The table lists the gap between filled and empty levels and maximum atomic spin moment of 7 point defects in crystals that contain oxygen, calculated with HSE06@PBE in GPAW. All crystal structures had previously been relaxed using PBEsol.

```
crystal  crystal structure                                          defect  gap between filled and empty levels (eV)  max. spin moment of an atom (μB)
Al3InO6                 R3                                         8.33% N                                     1.806                              0.26
YTaO4                 P2/c              Y-on-Ta antisite, cell of 24 atoms                                     1.504                              0.30
NaRhO2                R-3m  25% Mg, −3% biaxial strain in the (0001) plane                                     2.280                              0.76
Mg5ZnO6               C2/m                                          10% Au                                     1.537                              0.45
HfO2              I4_1/amd                    Hf vacancy, cell of 29 atoms                                     1.719                              0.38
GeO2              P4_12_12                    Ge vacancy, cell of 23 atoms                                     2.742                              0.60
MgZn2O3             Cmc2_1                                         5.56% N                                     1.414                              0.23
```

As a tendency, the gap between filled and empty levels increases with the maximum atomic spin moment. Mg5ZnO6 with 10% Au and Al3InO6 with 8.33% N are one exception to this tendency: Mg5ZnO6 with 10% Au has the larger maximum atomic spin moment (0.45 μB against 0.26 μB), yet its gap between filled and empty levels is smaller (1.537 eV against 1.806 eV). The gap between filled and empty levels ranges from 1.414 eV for MgZn2O3 with 5.56% N to 2.742 eV for the Ge vacancy in GeO2.